### Calculated formation energy, density and minimum optical phonon frequency of crystals of space group P4mm that contain copper

UPET 0.3.1 calculations with PET-OMat-S gave the formation energy, density and minimum optical phonon frequency of the 14 crystals of space group P4mm that contain copper tabulated below.

```
crystal,formation energy (eV/atom),density (g/cm³),min. optical phonon at Γ (cm⁻¹)
Cu2SiAsP,0.20,5.30,-33
Al2NiCu,-0.33,5.61,151
Cu2SnAsP,0.09,5.85,54
TiAlCu2,-0.20,6.04,170
TiAlCoCu,-0.37,6.24,143
Al3FeNi3Cu,-0.43,6.67,117
CrAlInCu,0.07,6.94,103
Al3NiCuPt,-0.60,8.25,83
Al3CuAg3Pt,-0.19,8.71,48
Al3CuPtRh,-0.75,8.82,77
CoCu2Ag3,0.16,9.62,65
TaAlCu2,-0.13,9.81,119
CuRhMo2,0.11,10.26,-67
TiCuAgW,0.23,10.75,110
```

The density and the minimum optical phonon frequency show no clear relation in this table. The 3 crystals that contain silver have a mean density of 9.69 g/cm³, the others one of 7.25 g/cm³. Phonon frequencies listed as negative are imaginary. A structure with such a mode is not stable in the form given.